We calculated the densities of 15 crystals of space group Fmmm with r2SCAN, using VASP, and collect the results here. The column with the mean atomic mass needs no calculation, since it follows from the formula.

| crystal | mean atomic mass (u) | density (g/cm³) |
|---|---|---|
| Ta | 181 | 15.91 |
| Te | 128 | 6.29 |
| W | 184 | 19.19 |
| Cu | 64 | 8.72 |
| In | 115 | 6.91 |
| Hf | 178 | 12.25 |
| B | 11 | 2.65 |
| Bi | 209 | 11.10 |
| Y | 89 | 4.36 |
| Cr | 52 | 7.30 |
| Sr | 88 | 2.56 |
| V | 51 | 6.17 |
| Sb | 122 | 7.51 |
| Re | 186 | 19.60 |
| Mg | 24 | 1.70 |

The density spans from 1.70 g/cm³ for Mg to 19.60 g/cm³ for Re. Crystals with a higher density mostly have a higher mean atomic mass as well, though the trend is not strict. One exception is Cu, with a density of 8.72 g/cm³ and a mean atomic mass of 64 u, compared with Te, with a density of 6.29 g/cm³ and a mean atomic mass of 128 u. Its density is higher, but its mean atomic mass is lower. The atoms of Te are heavier, yet it is the less dense of the two. The reason is that they take up more room: 33.7 Å³ per atom against 12.1 Å³ for Cu. Comparing Cr with Y gives a further exception. The density is higher for Cr (7.30 g/cm³ against 4.36 g/cm³), but the mean atomic mass of Cr is lower (52 u against 89 u). Density is mean atomic mass over volume per atom, so heavier atoms can still give a lower density if they are spread out enough. That is the case for Y, with 33.8 Å³ per atom against 11.8 Å³ for Cr.